**Table of work function, surface energy and density of states near the Fermi level for films that contain calcium**

This table lists the work function, surface energy and density of states near the Fermi level of 12 films that contain calcium. All values were calculated with PBE in the unnamed plane-wave code.

```json
[
  {"crystal": "CaLaCu4Ge4(010)", "crystal structure": "C2/m", "film": "6.3 Å", "work function (eV)": 4.0, "surface energy (J/m²)": 1.148, "DOS within 0.2 eV of the Fermi level (states/eV per atom)": 0.48},
  {"crystal": "CaGa2(11-20)", "crystal structure": "P6_3/mmc", "film": "9.0 Å", "work function (eV)": 3.8, "surface energy (J/m²)": 0.973, "DOS within 0.2 eV of the Fermi level (states/eV per atom)": 0.68},
  {"crystal": "CaSiGe(11-20)", "crystal structure": "R3m", "film": "5.9 Å", "work function (eV)": 3.6, "surface energy (J/m²)": 0.833, "DOS within 0.2 eV of the Fermi level (states/eV per atom)": 0.76},
  {"crystal": "CaSi2(11-20)", "crystal structure": "R-3m", "film": "3.9 Å", "work function (eV)": 3.6, "surface energy (J/m²)": 0.821, "DOS within 0.2 eV of the Fermi level (states/eV per atom)": 0.48},
  {"crystal": "CaMn5S6(100)", "crystal structure": "C2/m", "film": "11.1 Å", "work function (eV)": 4.6, "surface energy (J/m²)": 0.767, "DOS within 0.2 eV of the Fermi level (states/eV per atom)": 0.44},
  {"crystal": "BaCaGa4P4(11-20)", "crystal structure": "P-3m1", "film": "5.9 Å", "work function (eV)": 3.9, "surface energy (J/m²)": 0.756, "DOS within 0.2 eV of the Fermi level (states/eV per atom)": 0.40},
  {"crystal": "Ca3Al2GaSb(100)", "crystal structure": "Imm2", "film": "10.8 Å", "work function (eV)": 3.5, "surface energy (J/m²)": 0.722, "DOS within 0.2 eV of the Fermi level (states/eV per atom)": 0.45},
  {"crystal": "Ca3Cu2Cl2O4(101)", "crystal structure": "I4/mmm", "film": "3.8 Å", "work function (eV)": 5.3, "surface energy (J/m²)": 0.690, "DOS within 0.2 eV of the Fermi level (states/eV per atom)": 0.32},
  {"crystal": "CaSb2(010)", "crystal structure": "P2_1/m", "film": "10.7 Å", "work function (eV)": 4.0, "surface energy (J/m²)": 0.550, "DOS within 0.2 eV of the Fermi level (states/eV per atom)": 0.62},
  {"crystal": "CaAg4Bi2(10-10)", "crystal structure": "R-3m", "film": "5.6 Å", "work function (eV)": 4.1, "surface energy (J/m²)": 0.535, "DOS within 0.2 eV of the Fermi level (states/eV per atom)": 0.40},
  {"crystal": "SrCa5(100)", "crystal structure": "C2/m", "film": "13.0 Å", "work function (eV)": 2.9, "surface energy (J/m²)": 0.438, "DOS within 0.2 eV of the Fermi level (states/eV per atom)": 1.49},
  {"crystal": "BaCa5(100)", "crystal structure": "C2/m", "film": "9.8 Å", "work function (eV)": 2.7, "surface energy (J/m²)": 0.421, "DOS within 0.2 eV of the Fermi level (states/eV per atom)": 1.56}
]
```

In most cases a higher density of states near the Fermi level goes with a smaller work function. The tendency does not always hold. For CaGa2(11-20) the density of states near the Fermi level is 0.68 states/eV per atom, for Ca3Al2GaSb(100) it is 0.45 states/eV per atom. The work function of CaGa2(11-20) is 3.8 eV, which is larger than the 3.5 eV of Ca3Al2GaSb(100). Ca3Cu2Cl2O4(101) has the largest work function in the table, at 5.3 eV. BaCa5(100) has the smallest work function, at 2.7 eV.